Calculated lattice parameter c, volume per atom and density of crystals of space group P-62m that contain tellurium

This table holds lattice parameter c, volume per atom and density for 7 crystals of space group P-62m that contain tellurium. The calculations used PBEsol as implemented in SIESTA 5.4.2. The column with mean atomic mass needs no calculation. The formula fixes it.

```
crystal	c (Å)	volume per atom (Å³)	mean atomic mass (u)	density (g/cm³)
Al3CuTe2S3	3.72	27.84	55.10	3.3
CoAs6Te2	3.73	21.30	84.85	6.6
CoSb6Te2	3.95	26.40	116.08	7.3
In3CuTe2S3	3.99	33.58	84.38	4.2
CoP6Te2	3.09	19.48	55.55	4.7
Sc3CuTe2S3	4.06	31.90	61.09	3.2
Lu3CuTe2S3	4.19	34.88	104.43	5.0
```

Of all crystals here, Lu3CuTe2S3 has the largest volume per atom (34.88 Å³) and CoP6Te2 the smallest volume per atom (19.48 Å³). A larger lattice parameter c tends to go with a larger volume per atom. Not all crystals follow this. CoAs6Te2 has a larger lattice parameter c than Al3CuTe2S3, 3.73 Å against 3.72 Å. Its volume per atom, 21.30 Å³, is still smaller than the 27.84 Å³ of Al3CuTe2S3. Of the crystals, 4 contain sulfur. Their mean volume per atom is 32.05 Å³, against 22.39 Å³ for the others.